None of the values below were measured. The distance to the site's neighbours and density of states near the Fermi level of these 9 point defects in crystals that contain nitrogen were calculated with PBEsol in VASP.

| crystal | crystal structure | defect | mean distance to neighbours (Å) | DOS within 0.4 eV of the Fermi level (states/eV per atom) |
|---|---|---|---|---|
| Zr3N2 | R-3c | 8.33% Pb | 2.6358 | 0.48 |
| HfTiN2 | P4/mmm | 25% P | 2.3373 | 0.48 |
| CaN2 | I4/mmm | Ta-doped, cell of 24 atoms | 2.3698 | 0.44 |
| Ta3CN2 | Imm2 | 25% Si | 2.3795 | 0.41 |
| Zr3HfN4 | Cmmm | 6.25% P | 2.4334 | 0.32 |
| Hf3CN2 | P2/m | O-doped, cell of 24 atoms | 2.3258 | 0.27 |
| Ta2NbCN2 | Amm2 | 8.33% Zr | 2.2220 | 0.27 |
| Ta2NbN3 | P-6 | Hf-doped, cell of 36 atoms | 2.0780 | 0.10 |
| ScN | rock salt | In-doped, cell of 32 atoms | 2.3040 | 0.03 |

Zr3N2 with 8.33% Pb tops the list for distance to the site's neighbours with 2.6358 Å, while Hf-doped Ta2NbN3 comes last with 2.0780 Å. By and large, the higher the density of states near the Fermi level, the larger the distance to the site's neighbours.

Not every pair fits. With a density of states near the Fermi level of 0.48 states/eV per atom, HfTiN2 with 25% P is ahead of Zr3HfN4 with 6.25% P at 0.32 states/eV per atom, but its distance to the site's neighbours of 2.3373 Å is smaller than the 2.4334 Å of Zr3HfN4 with 6.25% P. The 3 crystals that contain tantalum have a mean distance to the site's neighbours of 2.2265 Å, the others one of 2.4010 Å.